# Table of crystals of two elements with elastic constants C33

The numbers below are calculated, not measured: elastic constants C33 for 8 crystals of two elements, obtained with PBEsol in the unnamed plane-wave code. Only the mean atomic mass is not a result of the calculations, since it is just the formula weight divided by the number of atoms.

| crystal | structure | C33 (GPa) | mean atomic mass (u) |
|---|---|---|---|
| NiRu | P4/mmm | 373.5 | 79.9 |
| TaW3 | P4_2/mmc | 519.3 | 183.1 |
| ZnCo | P6/mmm | 228.9 | 62.2 |
| Ge7C | P3m1 | 189.0 | 65.1 |
| YGa2 | P6/mmm | 96.0 | 76.1 |
| Sn4Pb | I-4m2 | 54.3 | 136.4 |
| W5Ge3 | P6_3/mcm | 419.2 | 142.1 |
| CuIr3 | P-6m2 | 495.5 | 160.1 |

- There is a general tendency for the mean atomic mass to be higher when the elastic constant C33 is higher, but it is a tendency, not a strict rule.
- Compare ZnCo with Sn4Pb. Although ZnCo has the higher elastic constant C33, 228.9 GPa against 54.3 GPa, its mean atomic mass of 62.2 u is lower than that of Sn4Pb, 136.4 u.
- If you sort by elastic constant C33, TaW3 comes out on top with 519.3 GPa and Sn4Pb at the bottom with 54.3 GPa.